Calculated Poisson's ratio, shear modulus, maximum zone-centre phonon frequency without LO shift and elastic constant C12 of crystals of space group R-3m

The table below gives the Poisson's ratio, shear modulus, maximum zone-centre phonon frequency without LO shift and elastic constant C12 of 8 crystals of space group R-3m, as calculated with MACE-MPA-0 in MACE 0.3.16.

| crystal | Poisson's ratio | shear modulus (GPa) | max. phonon at Γ, no LO shift (cm⁻¹) | C12 (GPa) |
|---|---|---|---|---|
| BaPbO2 | 0.40 | 8.46 | 486.75 | 23 |
| NaAg7O4 | 0.47 | 3.25 | 492.58 | 49 |
| Mn4C3O | 0.23 | 63.21 | 498.98 | 67 |
| Mg4SnO5 | 0.32 | 55.47 | 577.77 | 87 |
| Al4NiRhMo2 | 0.36 | 52.76 | 352.13 | 138 |
| Zr5C2N3 | 0.23 | 167.73 | 543.47 | 148 |
| ZrCrN2 | 0.30 | 104.49 | 461.41 | 154 |
| HfGeO4 | 0.34 | 79.67 | 573.49 | 156 |

A tendency can be seen for the shear modulus to be higher where the elastic constant C12 is higher. This does not hold for Al4NiRhMo2 and Mn4C3O. The elastic constant C12 of Al4NiRhMo2 is higher (138 GPa against 67 GPa), but its shear modulus is lower, at 52.76 GPa against 63.21 GPa. The elastic constant C12 ranges from 23 GPa for BaPbO2 to 156 GPa for HfGeO4.